This table covers 17 films with (100) faces. For each crystal it gives the electron affinity, band gap and ionisation energy. The values come from calculations with PBE0@PBE in GPAW. The crystal structures were relaxed beforehand with PBE.

| crystal | crystal structure | film | electron affinity (eV) | band gap (eV) | ionisation energy (eV) |
|---|---|---|---|---|---|
| MgZnF4(100) | Cmmm | 16.8 Å | 3.78 | 7.4 | 11.17 |
| BaLaGaO4(100) | I4mm | 7.9 Å | 1.66 | 4.3 | 5.96 |
| AlB2N3(100) | I-4m2 | 6.8 Å | 3.27 | 3.6 | 6.85 |
| AlGaO3(100) | C2/m | 17.7 Å | 3.08 | 5.5 | 8.59 |
| YClO(100) | P4/nmm | 5.9 Å | 2.45 | 5.7 | 8.11 |
| K2S3(100) | Cmc2_1 | 14.7 Å | 2.68 | 3.1 | 5.76 |
| AlGa3InP5(100) | – | 9 Å, In at the surface | 2.65 | 2.6 | 5.22 |
| Ga2O3(100) | C2/m | 12.1 Å | 4.38 | 4.4 | 8.79 |
| Li2CN2(100) | I4/mmm | 3.7 Å | 0.90 | 5.3 | 6.17 |
| SnPbSe2(100) | P4/nmm | 6.5 Å | 3.59 | 1.5 | 5.09 |
| BeO(100) | P4_2/mnm | 7.0 Å | 0.65 | 8.0 | 8.62 |
| Cs2Se3(100) | Cmc2_1 | 12.2 Å | 2.95 | 2.5 | 5.42 |
| YNbO4(100) | P2_1 | 15.6 Å | 2.94 | 5.4 | 8.37 |
| SiGeO4(100) | Cmmm | 9.2 Å | 4.76 | 4.9 | 9.61 |
| YTeF(100) | P4/nmm | 8.1 Å | 2.81 | 2.8 | 5.66 |
| GeSnO4(100) | Cmmm | 16.3 Å | 6.88 | 2.7 | 9.62 |
| ZrO2(100) | Pca2_1 | 5.3 Å | 2.51 | 6.4 | 8.89 |

The band gap and the ionisation energy tend to rise together. There may be exceptions. An exception is YClO(100). Its band gap of 5.7 eV is larger than the 2.7 eV of GeSnO4(100). Its ionisation energy of 8.11 eV is lower than the 9.62 eV of GeSnO4(100). Averaged over the 9 crystals that contain oxygen, the band gap is 5.3 eV. Averaged over the others, it is 3.6 eV.